**Data brief: elastic constant C13, effective hole mass and elastic constant C44 of crystals of space group P-3m1**

This brief covers 11 crystals of space group P-3m1. Their elastic constant C13, effective hole mass and elastic constant C44 were calculated with rev-vdW-DF2, run in VASP 6.6.1.

```
crystal      C13 (GPa)  hole mass (mₑ)  C44 (GPa)
MgH2O2            13.9             1.3       29.0
Mg3ZnI8            6.9             0.6        5.7
MgPb2S3           48.1             0.2       45.7
MgZn3I8            7.3             0.6        5.3
Mg2Ga2Te2S3       12.8             0.3       14.8
Mg2In2Te2S3       13.2             0.3       12.6
Mg3H4O5            9.8             1.2       21.9
GeH                5.6             0.1        8.0
Mg2Al2Te2S3       12.7             0.3       13.6
NiH2O2            28.9             1.3       35.9
CdH2O2            23.1             1.2       18.8
```

Values of elastic constant C13 range from 5.6 GPa for GeH to 48.1 GPa for MgPb2S3. Where the elastic constant C13 is higher, the elastic constant C44 is mostly higher too. Compare Mg2In2Te2S3 with Mg3H4O5: the elastic constant C13 is 13.2 GPa against 9.8 GPa, so higher for Mg2In2Te2S3, while the elastic constant C44 of Mg2In2Te2S3 is lower, 12.6 GPa against 21.9 GPa. Down one group of the periodic table, the elastic constant C13 increases step by step: Mg2Al2Te2S3 12.7 GPa, Mg2Ga2Te2S3 12.8 GPa, Mg2In2Te2S3 13.2 GPa.